### Lattice parameter a and bulk modulus for a set of crystals of space group P3m1 that contain nitrogen

Shown below are 7 crystals of space group P3m1 that contain nitrogen with their lattice parameter a and bulk modulus. All values were calculated with PET-MAD-S 1.6 using UPET 0.3.1.

| crystal | a (Å) | bulk modulus (GPa) |
|---|---|---|
| NbGaN2 | 3.16 | 213.89 |
| HfTa2CN2 | 3.19 | 235.98 |
| HgGeN2 | 3.27 | 128.70 |
| ZrZnN2 | 3.27 | 195.88 |
| Ga2InN3 | 3.30 | 166.99 |
| LaAlInN3 | 3.31 | 162.21 |
| Al6SbAs3N2 | 3.75 | 81.99 |

As a rule, a higher bulk modulus goes with a smaller lattice parameter a, though the pattern is not strict. The trend does not hold everywhere. Compared with HgGeN2, Ga2InN3 has a higher bulk modulus (166.99 GPa against 128.70 GPa), but its lattice parameter a is larger (3.30 Å against 3.27 Å). Of the crystals in the table, Al6SbAs3N2 has the largest lattice parameter a at 3.75 Å, and NbGaN2 has the smallest, at 3.16 Å. Not all of these crystals have necessarily been made. Such calculations cannot tell which can be, and some exist only on paper.